Using PBEsol in VASP 6.6.1, we calculated the distance to the site's neighbours and change in volume per atom of 11 point defects in crystals that contain silicon, and the results are listed below.

| crystal | crystal structure | defect | mean distance to neighbours (Å) | change in volume (%) |
|---|---|---|---|---|
| HfSiO4 | I4_1/amd | Sc-doped, cell of 36 atoms | 2.21 | 0.31 |
| CoNi2Si6 | Immm | Mn-doped, cell of 36 atoms | 2.30 | 0.30 |
| SiGe4Sn3 | Cm | Bi-doped, cell of 32 atoms | 2.79 | 0.97 |
| BaSi2 | P4_332 | Rb-doped, cell of 24 atoms | 3.40 | 0.14 |
| CoPtSi4 | P4/mmm | Cu-doped, cell of 24 atoms | 2.42 | 1.94 |
| Si11Sn | Cm | 4.55% Ga | 2.39 | 0.33 |
| Si7Sn3 | R3m | 14.3% As | 2.44 | 1.38 |
| Ni7Si4 | P-6m2 | 8.33% Ga | 2.47 | 0.76 |
| Ti3NbSi8 | Amm2 | 3.12% As | 2.62 | 0.56 |
| SiGe2Sn | P3m1 | 16.7% P | 2.48 | −1.06 |
| MgZnSi2O6 | R3 | Li-doped, cell of 40 atoms | 2.13 | −0.52 |

For these crystals, change in volume per atom and distance to the site's neighbours do not follow each other in any clear way. At the top end of the distance to the site's neighbours range sits Rb-doped BaSi2 with 3.40 Å, and at the bottom end sits Li-doped MgZnSi2O6 with 2.13 Å.